Computed volume per atom and formation energy of selected crystals that contain yttrium

This table lists the volume per atom and formation energy of 10 crystals that contain yttrium, calculated with PBEsol in GPAW.

```
crystal,structure,volume per atom (Å³),formation energy (eV/atom)
YCu5,P6/mmm,14.400,-0.195
YAg2Te2F,Cmmm,24.953,-1.104
Y2ZnSe4,spinel,26.071,-1.504
CaY2Se4,spinel,29.802,-1.877
YCo5,P6/mmm,13.222,-0.096
YGaTl,P-62m,22.858,-0.452
YNbBe2Si2,P-3m1,14.638,-0.601
LiYTeO,P3m1,20.762,-1.859
YZn5,P6/mmm,16.161,-0.317
NaLiY2Se4,Cm,23.443,-1.690
```

The formation energy ranges from -1.877 eV/atom for CaY2Se4 to -0.096 eV/atom for YCo5. In general, a larger volume per atom is accompanied by a lower formation energy, with some exceptions. The tendency does not hold for YAg2Te2F and LiYTeO. Although the volume per atom of YAg2Te2F is larger (24.953 Å³ compared with 20.762 Å³), its formation energy, -1.104 eV/atom, is higher than that of LiYTeO, -1.859 eV/atom. The 3 crystals that contain selenium have a mean formation energy of -1.690 eV/atom, compared with -0.661 eV/atom for the others.